Crystals of space group Cm that contain arsenic: formation energy, density and volume per atom

We calculated the formation energy, density and volume per atom of 7 crystals of space group Cm that contain arsenic with MACE-MPA-0, using MACE, and the results are listed below. Unlike the other columns, the mean atomic mass is taken from the formula and not from the calculations.

| crystal | formation energy (eV/atom) | density (g/cm³) | volume per atom (Å³) | mean atomic mass (u) |
|---|---|---|---|---|
| Al6AsPN4 | −1.00 | 3.307 | 13.5 | 27.0 |
| AlGa3InAs4P | −0.36 | 4.694 | 24.1 | 68.2 |
| AlIn2As3 | −0.31 | 4.869 | 27.4 | 80.2 |
| In4SbAs3 | −0.21 | 5.345 | 31.3 | 100.7 |
| Ga4SbAs3 | −0.28 | 5.142 | 25.2 | 78.2 |
| Al5InAs6 | −0.43 | 3.991 | 24.2 | 58.3 |
| Al4SbAs3 | −0.38 | 3.801 | 24.8 | 56.8 |

On the whole, a higher density goes with a higher formation energy in this table. Expect some exceptions. Not every pair follows this. For Al5InAs6 the density is 3.991 g/cm³ and the formation energy is −0.43 eV/atom. For Al4SbAs3 they are 3.801 g/cm³ and −0.38 eV/atom. So the higher density here comes with the lower formation energy. The series Al4SbAs3 −0.38 eV/atom, Ga4SbAs3 −0.28 eV/atom, In4SbAs3 −0.21 eV/atom shows a steady rise in formation energy as one element moves down its group.